Table of formation energy and band gap for crystals of space group Fm-3m

The table lists 8 crystals of space group Fm-3m together with their formation energy and band gap, as calculated with LAK in VASP 6.6.1.

| crystal | formation energy (eV/atom) | band gap (eV) |
|---|---|---|
| AlCu3 | −0.1638 | 0.00 |
| Cs2AgSbBr6 | −1.4120 | 1.38 |
| Cs2AgSbI6 | −1.1190 | 0.74 |
| K2CrF6 | −3.0342 | 0.00 |
| BaSrTi2O6 | −3.4672 | 2.31 |
| Cs2AgSbCl6 | −1.6165 | 1.94 |
| Y6Al2O | −0.8580 | 0.00 |
| Y6Al2C | −0.3819 | 0.00 |

The band gap drops steadily along Cs2AgSbCl6 1.94 eV, Cs2AgSbBr6 1.38 eV, Cs2AgSbI6 0.74 eV, where only one element moves down its group. On the whole, the band gap goes down as the formation energy goes up, although some crystals may not fit the trend. A case that breaks the pattern is Cs2AgSbI6 next to K2CrF6. Its formation energy is higher, −1.1190 eV/atom compared with −3.0342 eV/atom, and still its band gap is larger, 0.74 eV compared with 0.00 eV. Splitting the table, we find a mean band gap of 0.00 eV for the 3 crystals that contain aluminium and 1.27 eV for the others.